Table of mean nearest-neighbour distance and surface energy for films that contain ruthenium

For 12 films that contain ruthenium, the mean nearest-neighbour distance and surface energy were calculated with PET-OMat-S in UPET and are given below.

| crystal | crystal structure | film | mean nearest-neighbour distance (Å) | surface energy (J/m²) |
|---|---|---|---|---|
| ZrRuN2(11-20) | R-3m | 8.3 Å | 2.14 | 2.495 |
| PtRu(110) | P4/mmm | 5.7 Å | 2.69 | 2.441 |
| NiRu(11-20) | R-3m | 5.2 Å | 2.46 | 2.423 |
| Zr3Ru2WSi3(010) | Amm2 | 11.9 Å | 2.57 | 2.258 |
| Co5Ru(100) | C2/m | 6.1 Å | 2.50 | 2.196 |
| CeRu2Si2(100) | I4/mmm | 4.2 Å | 2.42 | 1.869 |
| Ru2N(11-20) | R-3m | 6.8 Å | 2.03 | 1.707 |
| Al3NiRu(110) | I4mm | 6.5 Å | 2.50 | 1.609 |
| HgRu2Si(110) | P4/mmm | 8.3 Å | 2.56 | 1.407 |
| RuGe(110) | CsCl type | 4.3 Å | 2.59 | 1.335 |
| RuGeS(100) | Pmn2_1 | 4.5 Å | 2.34 | 1.292 |
| AuRuGe2(100) | Pmn2_1 | 7.3 Å | 2.44 | 1.059 |

There is no clear relation between surface energy and mean nearest-neighbour distance in this table. The surface energy ranges from 1.059 J/m² for AuRuGe2(100) to 2.495 J/m² for ZrRuN2(11-20). The mean surface energy is 1.229 J/m² for the 3 crystals that contain germanium and 2.045 J/m² for all others.